This table holds 8 crystals of space group R3m that contain selenium. The band gap and density shown for each were calculated with optB86b-vdW in VASP 6.6.1.

```
crystal     band gap (eV)  density (g/cm³)
NaSeCN                2.9            2.497
Mg2Zn3SeS4            1.8            3.481
ZnSnSe2               0.6            5.164
Ga2TeSe               0.4            5.216
Mg2Hg3SeS4            0.3            5.577
ZnHgSe2               0.0            6.683
MoSe2                 0.8            6.857
Bi2Se3                0.1            7.438
```

On the whole, band gap falls as density rises in this table, though not in every case. Compare MoSe2 with Ga2TeSe: with density values of 6.857 g/cm³ and 5.216 g/cm³, the density of MoSe2 is higher. Its band gap, however, is larger, at 0.8 eV against 0.4 eV. The density ranges from 2.497 g/cm³ for NaSeCN up to 7.438 g/cm³ for Bi2Se3.